The following table gathers 13 crystals of space group P6/mmm, together with their c-axis phonon-limited resistivity at 300 K, basal-plane Drude plasma energy, electron–phonon coupling constant and formation energy as calculated at the PBEsol level in the unnamed code.

| crystal | c-axis phonon-limited resistivity at 300 K (μΩ cm) | basal-plane Drude plasma energy (eV) | electron–phonon coupling λ | formation energy (eV/atom) |
|---|---|---|---|---|
| TiB2 | 7.6 | 3.7 | 0.11 | -1.1300 |
| ZrB2 | 5.6 | 4.5 | 0.11 | -1.0836 |
| HfB2 | 5.6 | 4.8 | 0.12 | -1.0819 |
| Ni3AuSn2 | 6.1 | 3.6 | 0.16 | -0.1392 |
| ScB2 | 8.7 | 5.8 | 0.30 | -0.8945 |
| CaZn5 | 9.5 | 5.9 | 0.42 | -0.2314 |
| SrZn5 | 10.8 | 5.7 | 0.44 | -0.2060 |
| Cu2W | 17.3 | 3.9 | 0.45 | 0.3508 |
| LaZn5 | 22.3 | 3.8 | 0.48 | -0.3078 |
| SrGa2Ag3 | 17.9 | 4.5 | 0.54 | -0.2650 |
| NbB2 | 8.4 | 8.4 | 0.69 | -0.7899 |
| LaRh3B2 | 14.2 | 3.4 | 0.75 | -0.6968 |
| TaB2 | 9.5 | 9.1 | 0.86 | -0.7130 |

If we split the table into the 7 crystals that contain boron and the remaining ones, the mean c-axis phonon-limited resistivity at 300 K is 8.5 μΩ cm for the first group and 14.0 μΩ cm for the second. On the whole, the electron–phonon coupling constant rises along with the c-axis phonon-limited resistivity at 300 K: where the c-axis phonon-limited resistivity at 300 K is higher, the electron–phonon coupling constant is usually larger too. You can see an exception in SrZn5 and NbB2: SrZn5 has the higher c-axis phonon-limited resistivity at 300 K of the two, 10.8 μΩ cm compared with 8.4 μΩ cm, and still its electron–phonon coupling constant (0.44) is smaller than that of NbB2 (0.69). You will find one more exception when you look at LaZn5 and TaB2: the c-axis phonon-limited resistivity at 300 K of LaZn5 is higher, 22.3 μΩ cm against 9.5 μΩ cm, while its electron–phonon coupling constant is still smaller, 0.48 compared with 0.86.